This data set lists the minimum direct gap and ionisation energy of 8 films that contain sodium. All values were calculated with LDA in CP2K. All structures were relaxed with r2SCAN in an earlier step, and were not relaxed again for these calculations.

```
crystal	crystal structure	film	minimum direct gap (eV)	ionisation energy (eV)
NaMgF3(001)	Pnma	5.4 Å	5.5	8.10
Na3BrCl2(110)	I4/mmm	5.7 Å	4.7	6.98
NaIO4(001)	I4_1/a	11.4 Å	2.4	8.36
Na3SbS4(001)	I-43m	10.7 Å	1.9	6.23
Na4ZnCdS4(001)	I222	21.8 Å	1.9	4.92
NaSbO3(11-20)	R-3	8.0 Å	1.8	7.01
KNaTe(001)	Pnma	9.2 Å	1.7	3.71
NaCdSb(010)	Pnma	4.7 Å	0.6	4.06
```

The highest ionisation energy in the table belongs to NaIO4(001) (8.36 eV), and the lowest to KNaTe(001) (3.71 eV). As a rule, though not without exception, a higher ionisation energy is accompanied by a larger minimum direct gap in this set. The trend does not hold for NaSbO3(11-20) and Na3SbS4(001). Although NaSbO3(11-20) has the higher ionisation energy of the two (7.01 eV versus 6.23 eV), its minimum direct gap of 1.8 eV is smaller than that of Na3SbS4(001) (1.9 eV). Na3BrCl2(110) and NaSbO3(11-20) have nearly the same ionisation energy (6.98 eV and 7.01 eV) but clearly different values of minimum direct gap (4.7 eV and 1.8 eV).